This table holds the band gaps that I calculated for 12 crystals that contain aluminium. The calculations were done with PBE0@PBE in GPAW. I took the crystal structures from a previous relaxation with PBE. I did not calculate the mean atomic mass. It is taken from the formula of each crystal.

| crystal | structure | mean atomic mass (u) | band gap (eV) |
|---|---|---|---|
| AlGa4As5 | I-4 | 68.05 | 1.7 |
| Al2In3As4P | Cm | 72.91 | 1.8 |
| Al2Ga2InAs5 | Cm | 68.28 | 1.8 |
| Al4SbAs3 | P-43m | 56.81 | 1.9 |
| Al3Ga2SbP4 | Cm | 46.60 | 2.1 |
| Al5GaAs3P3 | Cm | 43.53 | 2.8 |
| Al2GaInCd2O8 | Pm | 42.24 | 3.1 |
| Ba2TaAlO6 | P4/mmm | 57.86 | 3.5 |
| YAlGa4N6 | P3m1 | 39.90 | 3.5 |
| Mg4Al6SO12 | I-43m | 21.01 | 6.0 |
| LaYAl2O6 | I-42m | 37.78 | 6.1 |
| LaAlO3 | Imma | 42.78 | 6.3 |

The largest band gap in the table belongs to LaAlO3 (6.3 eV), the smallest to AlGa4As5 (1.7 eV). As a rule, the band gap is smaller where the mean atomic mass is higher, though not in every case. This does not hold for Ba2TaAlO6 and Al5GaAs3P3. Although Ba2TaAlO6 has the higher mean atomic mass (57.86 u against 43.53 u), its band gap of 3.5 eV is larger than that of Al5GaAs3P3, 2.8 eV. I obtain almost equal mean atomic masses for Al5GaAs3P3 and LaAlO3, 43.53 u and 42.78 u, yet a band gap of 2.8 eV for Al5GaAs3P3 and 6.3 eV for LaAlO3.